The table brings together 10 point defects in crystals that contain calcium and their distance to the site's neighbours and change in volume per atom, every figure the result of a calculation with CHGNet 0.3.0, run in the chgnet package.

```
crystal    crystal structure                      defect  mean distance to neighbours (Å)  change in volume (%)
Ca3SnO                 Pm-3m  Si-doped, cell of 40 atoms                           3.3836                  -0.8
Ca4Te3Se               Pm-3m  Pb-doped, cell of 32 atoms                           3.2435                   0.9
CaCd2P2                P-3m1  Si-doped, cell of 30 atoms                           2.8187                   0.1
CaCd5O6                 C2/m   S-doped, cell of 24 atoms                           2.5937                   5.0
CaPd2Ge2              I4/mmm                      10% Ga                           2.5398                   0.1
CaF2                fluorite  Ag-doped, cell of 24 atoms                           2.4631                   0.1
CaCo2As2              I4/mmm                      10% Cu                           2.4389                   0.8
CaPdF6                   R-3  Lu-doped, cell of 32 atoms                           2.1535                  -0.4
Sr2CaTeO6             P2_1/c                     4.17% N                           1.9938                   0.3
CaGaGeH                 P3m1  Si-doped, cell of 36 atoms                           1.5539                  -0.2
```

The distance to the site's neighbours and the change in volume per atom show no clear relation to each other here. Of all the crystals here, S-doped CaCd5O6 has the largest change in volume per atom, at 5.0 %, and Si-doped Ca3SnO the smallest change in volume per atom, at -0.8 %.